# Crystals of space group P3m1 that contain ruthenium: density and lattice parameter a

The table below lists density and lattice parameter a for 14 crystals of space group P3m1 that contain ruthenium. All values were calculated with r2SCAN in VASP.

```
crystal       density (g/cm³)   a (Å)
Pt5Rh2Ru7              15.722  2.7274
IrRu3                  15.022  2.7136
RuW3N4                 12.631  2.9098
Ru3Mo                  11.760  2.7274
Ru3Mo2                 11.406  2.7453
Ni2Ir3RuSi3            11.397  3.8512
Ni2Ru5Si2Ge2            9.223  4.0841
Ru2Mo2As3C              9.220  3.1255
Ni5Ru3Si2Ge2            9.197  4.0020
Al4Ir2Ru2Mo             8.658  4.0853
Al4Pt2Ru2Mo             8.588  4.0571
TiNbRuN3                7.746  3.1067
Ru3SiGe4                7.303  3.8988
CoNiRuSi6               5.335  3.8192
```

Sorting by lattice parameter a roughly reverses the order by density. A larger lattice parameter a mostly means a lower density. The trend fails for Ni2Ru5Si2Ge2 and TiNbRuN3. Of the two, Ni2Ru5Si2Ge2 has the larger lattice parameter a, at 4.0841 Å against 3.1067 Å. Yet its density of 9.223 g/cm³ is higher than the 7.746 g/cm³ of TiNbRuN3. Ni2Ir3RuSi3 and CoNiRuSi6 have nearly the same lattice parameter a (3.8512 Å and 3.8192 Å). Their density differs clearly: 11.397 g/cm³ against 5.335 g/cm³.